### Computed Poisson's ratio and shear modulus of crystals that contain sodium

We calculated Poisson's ratio and shear modulus for 16 crystals that contain sodium. The method was PET-OMat-S. The program was UPET. The results are listed below. Unlike the other columns, the mean atomic mass needs no calculation. It is fixed by the formula.

| crystal | structure | mean atomic mass (u) | Poisson's ratio | shear modulus (GPa) |
|---|---|---|---|---|
| Na5Li3 | Im-3m | 16.97 | 0.3336 | 3.44 |
| Na3LiCl4 | Pm-3m | 27.21 | 0.2332 | 15.07 |
| Na6SeS2 | I4/mmm | 31.23 | 0.2479 | 14.57 |
| Na3InCo2O6 | C2/m | 33.14 | 0.2410 | 66.46 |
| Na3CaYS4 | P-43m | 36.24 | 0.3348 | 14.21 |
| NaCuS | P4/nmm | 39.53 | 0.2781 | 25.92 |
| NaMgAs | P4/nmm | 40.74 | 0.2527 | 19.21 |
| K2NaAlAs2 | Ibam | 46.34 | 0.2241 | 14.32 |
| NaSrP | P4/nmm | 47.19 | 0.2903 | 11.45 |
| NaAgSe | Pnma | 69.94 | 0.3178 | 16.53 |
| Na4HgSb2 | R-3m | 76.58 | 0.2949 | 7.78 |
| Na3CaYTe4 | P-43m | 78.71 | 0.3910 | 6.16 |
| Na6SbPTe8 | Amm2 | 81.97 | 0.3543 | 5.46 |
| NaIn3 | Fm-3m | 91.86 | 0.4393 | 4.21 |
| NaInTe2 | R-3m | 98.25 | 0.2744 | 14.96 |
| NaInPtPb | F-43m | 135.02 | 0.4028 | 12.98 |

The shear modulus ranges from 3.44 GPa for Na5Li3 to 66.46 GPa for Na3InCo2O6. Crystals with a higher shear modulus mostly have a lower Poisson's ratio. NaCuS and K2NaAlAs2 run against this tendency. The shear modulus of NaCuS is higher, at 25.92 GPa against 14.32 GPa. Yet its Poisson's ratio is higher, at 0.2781 against 0.2241. Not every crystal listed here is known to be synthesizable. Some are hypothetical.